Computed distance to the site's neighbours and change in volume per atom of point defects in crystals that contain indium

For 8 point defects in crystals that contain indium I calculated the distance to the site's neighbours and change in volume per atom with PBE, running the calculations in VASP 6.6.1. The results are in the table that follows.

```
crystal	crystal structure	defect	mean distance to neighbours (Å)	change in volume (%)
Al2InN3	Cmc2_1	Ge-doped, cell of 36 atoms	1.9826	-0.8
In2AsN	P3m1	5.56% Cd	2.1938	-0.7
AlGaInN3	P3m1	Cd-doped, cell of 24 atoms	2.2324	3.5
ScAlGaInS6	R3	Zn-doped, cell of 40 atoms	2.5210	0.1
In8P3N5	P3m1	11.1% S	2.5882	0.1
Al4In4Sb5As3	P3m1	8.33% Hg	2.7175	-0.4
AlGaIn2Sb4	P3m1	Pb-doped, cell of 32 atoms	2.9586	1.1
GaIn4Sb5	R3m	20% Te	2.9752	3.9
```

As a tendency, the distance to the site's neighbours and the change in volume per atom rise together in this table. Compare Al4In4Sb5As3 with 8.33% Hg with Cd-doped AlGaInN3. Although Al4In4Sb5As3 with 8.33% Hg has the larger distance to the site's neighbours, 2.7175 Å against 2.2324 Å, its change in volume per atom of -0.4 % is smaller than that of Cd-doped AlGaInN3, 3.5 %. The 3 crystals that contain antimony have a mean distance to the site's neighbours of 2.8838 Å, the others one of 2.3036 Å. Of all the crystals here, GaIn4Sb5 with 20% Te has the largest distance to the site's neighbours (2.9752 Å), while Ge-doped Al2InN3 has the smallest (1.9826 Å). Pb-doped AlGaIn2Sb4 and GaIn4Sb5 with 20% Te have nearly the same distance to the site's neighbours, 2.9586 Å and 2.9752 Å, but clearly different changes in volume per atom: 1.1 % and 3.9 %.